### Band gap and effective hole mass in a set of crystals of space group C2/m

The table below lists the band gap and effective hole mass of 12 crystals of space group C2/m, as calculated with mBJ in VASP. All calculations start from geometries that had been relaxed with PBE. The mean atomic mass given in the table is derived from the composition rather than from the calculations.

\begin{tabular}{lrrr}
\hline
crystal & band gap (eV) & hole mass (mₑ) & mean atomic mass (u) \\
\hline
NaCrSe2 & 1.74 & 0.537 & 58.23 \\
LuScO3 & 5.12 & 1.944 & 53.58 \\
ScInN2 & 2.63 & 0.803 & 46.95 \\
YGaO3 & 4.92 & 2.977 & 41.33 \\
YScN2 & 1.03 & 0.409 & 40.47 \\
HfTi2SiO8 & 2.84 & 2.690 & 35.86 \\
KPS3 & 2.88 & 2.368 & 33.25 \\
YSc2Al2N5 & 1.57 & 0.495 & 30.28 \\
Sc2Al2GaN5 & 2.01 & 0.581 & 28.36 \\
NaCrO2 & 3.61 & 2.969 & 26.75 \\
LiCrO2 & 3.27 & 2.754 & 22.73 \\
Al2O3 & 6.32 & 4.275 & 20.39 \\
\hline
\end{tabular}

Of all the entries, Al2O3 shows the largest effective hole mass (4.275 mₑ) and YScN2 the smallest (0.409 mₑ). As a rule, those crystals whose band gap is larger also have an effective hole mass that is larger. Not every pair follows the trend. LuScO3, whose band gap is larger than that of LiCrO2 (5.12 eV versus 3.27 eV), has an effective hole mass of 1.944 mₑ, which is smaller than the 2.754 mₑ found for LiCrO2. The 6 crystals that contain oxygen have a mean effective hole mass of 2.935 mₑ, compared with 0.865 mₑ for the others.